The table lists the volume per atom, Fermi velocity, density and density of states near the Fermi level of 16 crystals of two elements, calculated with r2SCAN+rVV10 in VASP.

```
crystal,structure,volume per atom (Å³),mean Fermi velocity (×10⁵ m/s),density (g/cm³),DOS within 0.2 eV of the Fermi level (states/eV per atom)
BN,WC type,5.9,9.19,3.5,0.20
FeNi3,R-3m,10.8,3.43,8.9,0.94
NiCu2,I4/mmm,11.0,4.94,9.4,0.60
FeNi,WC type,11.0,3.80,8.6,0.72
Mo2N,R-3m,11.9,4.09,9.5,0.54
CoSi2,fluorite,12.5,7.89,5.1,0.32
NiMo,P4/mmm,12.9,3.97,10.0,1.05
LiZn,Fd-3m,14.1,10.65,4.3,0.29
AgRe2,Fmmm,15.7,6.93,17.0,0.59
AuPt,P4/mmm,16.2,5.34,20.1,0.73
ZrAl3,Cu3Au type,16.9,7.52,4.2,0.43
Ge3C,P3m1,17.1,4.45,5.6,0.14
NiSe,P4_2/mmc,18.3,1.63,6.2,0.54
Hf2Pd,I4/mmm,19.0,5.09,13.5,0.57
ZrAs,rock salt,20.2,7.74,6.8,0.48
ScCd,CsCl type,21.6,4.02,6.0,0.85
```

The density mostly follows the density of states near the Fermi level: crystals with a higher density of states near the Fermi level generally show a higher density. An exception can be seen in ScCd and Mo2N. With a density of states near the Fermi level of 0.85 states/eV per atom against 0.54 states/eV per atom, ScCd has the higher density of states near the Fermi level, and still its density is lower: 6.0 g/cm³ against 9.5 g/cm³ for Mo2N. If we take only the 5 crystals that contain nickel, the mean density of states near the Fermi level is 0.77 states/eV per atom. The crystals outside this group give a mean of 0.47 states/eV per atom. The density of states near the Fermi level ranges from 0.14 states/eV per atom for Ge3C to 1.05 states/eV per atom for NiMo.